The table below lists the calculated minimum direct gaps of 20 crystals that contain tin, obtained with PBE+D3 in GPAW. The crystal structures had been relaxed beforehand with PBEsol. Unlike the other columns, the mean atomic mass comes from the formula alone rather than from the calculations.

```
crystal         structure  mean atomic mass (u)  minimum direct gap (eV)
SnO2               P3_121                 50.24                     1.83
SnC                P6_3mc                 65.36                     0.85
SnS2                 I4/m                 60.94                     0.20
Si3SnO8                C2                 27.58                     3.59
SnSiO4             Pmn2_1                 35.13                     2.08
ZnSnP2              I-42d                 61.51                     0.88
SnO2               rutile                 50.24                     1.01
CdSnO3               Pnma                 55.82                     0.95
Si2SnO6              C222                 30.10                     3.34
GeSn3O8              C2/m                 46.40                     1.02
SiGeSn2O8              P3                 38.84                     2.80
MgZnGeSnO6             R3                 37.70                     2.59
SiGe2SnO8            C2/m                 35.00                     1.88
SnSiO4                 C2                 35.13                     3.05
CsLiSnN2            P-4m2                 57.31                     0.87
SnC           zinc blende                 65.36                     0.79
SnO2                 I4/m                 50.24                     2.02
SnO2             I4_1/amd                 50.24                     1.73
Cu4SnP10              R3m                 45.51                     0.80
Cs2Sn2Br3Cl3         P4mm                 84.93                     0.76
```

At one end of the range sits Si3SnO8, with a minimum direct gap of 3.59 eV. At the other end is SnS2, with 0.20 eV. There is a general trend for the mean atomic mass to be lower where the minimum direct gap is larger. Not every crystal follows this pattern. Compare CdSnO3 and Cu4SnP10, whose minimum direct gap values are 0.95 eV and 0.80 eV, respectively. Although the minimum direct gap of CdSnO3 is larger, its mean atomic mass (55.82 u) is higher than that of Cu4SnP10 (45.51 u). Taken as a group, the 6 crystals that contain silicon show a mean minimum direct gap of 2.79 eV. For the remaining crystals the mean is 1.16 eV. As with any such study, the calculations do not show which of these crystals can be made, and some of them have only ever existed on paper.